Densities of states near the Fermi level of crystals of three elements

This table gives calculated values of densities of states near the Fermi level for 11 crystals of three elements. The calculations were done with PBE in SIESTA 5.4.2. These calculations start from crystal structures that had been relaxed with another method, namely PBEsol. Bear in mind that the mean atomic mass needs no calculation of this kind, since it comes straight from the formula.

```
crystal            mean atomic mass (u)  DOS within 0.2 eV of the Fermi level (states/eV per atom)
InCu3O2 (R-3m)                     56.2                                                      0.079
Si4GeC (P3m1)                      32.8                                                      0.120
B3Sb2N5 (R3m)                      34.6                                                      0.268
CaCu2Ge2 (I4/mmm)                  62.5                                                      0.299
PdPtSn8 (C222)                    125.1                                                      0.336
PdTeSe (P3m1)                     104.3                                                      0.423
MgZnNi (Imma)                      49.5                                                      0.437
Cd3Ni3Te4 (Pm)                    102.4                                                      0.492
Nb3NiSi4 (Pm)                      56.2                                                      0.496
NiSiGe (P6_3/mmc)                  53.1                                                      0.504
Cr2MoN3 (P-3m1)                    40.3                                                      0.766
```

If you compare the mean atomic mass with the density of states near the Fermi level, you will not find any clear pattern here.